For 6 crystals of space group Imma I calculated the band gaps with PBEsol, using CP2K. The results are in the table. All structures had been relaxed with r2SCAN first, and the calculations here were done on those. The mean atomic mass did not need a calculation and simply followed from the chemical formula.

```
crystal,mean atomic mass (u),band gap (eV)
La2AsN,92,0.00
NbCrMo,80,0.00
LiWSbO6,45,2.77
LaAlO3,43,3.50
YAlO3,33,4.32
ScAlO3,24,3.45
```

There was a general tendency for a higher mean atomic mass to go with a smaller band gap. This did not hold for LaAlO3 compared with ScAlO3. With a higher mean atomic mass of 43 u against 24 u, LaAlO3 still had a larger band gap, 3.50 eV against 3.45 eV. With only one element replaced by the next one down its group, the band gap showed no steady trend (ScAlO3 3.45 eV, YAlO3 4.32 eV, LaAlO3 3.50 eV). The 3 crystals that contain aluminium had a mean band gap of 3.76 eV, against 0.92 eV for the rest. PBEsol usually gives band gaps below those found in measurements.